Calculated distance to the site's neighbours and change in volume per atom for point defects in crystals that contain lanthanum

We calculated the distance to the site's neighbours and change in volume per atom of 9 point defects in crystals that contain lanthanum with r2SCAN in VASP. The table gives the values.

| crystal | crystal structure | defect | mean distance to neighbours (Å) | change in volume (%) |
|---|---|---|---|---|
| LaAu | Cmcm | Zr-doped, cell of 24 atoms | 3.00 | -2.40 |
| La3Al11 | Immm | 9.09% Zn | 2.92 | -0.72 |
| LaTl3 | Cu3Au type | Hg-doped, cell of 32 atoms | 3.42 | -0.30 |
| La3In8Pb | Pmmm | 6.25% Cd | 3.36 | -0.25 |
| LaCeO2 | R-3m | Sr-doped, cell of 28 atoms | 2.55 | 0.01 |
| NaLaTi2O6 | I-42m | Ca-doped, cell of 40 atoms | 2.70 | 0.50 |
| KLaSiS4 | P2_1/m | 6.25% Cl | 2.26 | 0.55 |
| LiLa2FeO6 | R-3 | Ir-doped, cell of 40 atoms | 1.96 | 2.08 |
| LaCuSeO | P4/nmm | 25% Sr | 2.46 | 3.04 |

In this set, the change in volume per atom was largest for LaCuSeO with 25% Sr, with 3.04 %, and smallest for Zr-doped LaAu, with -2.40 %. On the whole, the distance to the site's neighbours was smaller where the change in volume per atom was larger, although the tendency was not strict.

Comparing Hg-doped LaTl3 with Zr-doped LaAu went against the tendency: the change in volume per atom of Hg-doped LaTl3 was larger (-0.30 % against -2.40 %), yet its distance to the site's neighbours was larger (3.42 Å against 3.00 Å). La3In8Pb with 6.25% Cd and La3Al11 with 9.09% Zn were a further exception: La3In8Pb with 6.25% Cd had the larger change in volume per atom of the two (-0.25 % against -0.72 %), yet its distance to the site's neighbours was larger than that of La3Al11 with 9.09% Zn (3.36 Å against 2.92 Å). Among the crystals in the table, 4 contain oxygen. Their mean change in volume per atom came to 1.41 %, while the remaining crystals averaged -0.62 %.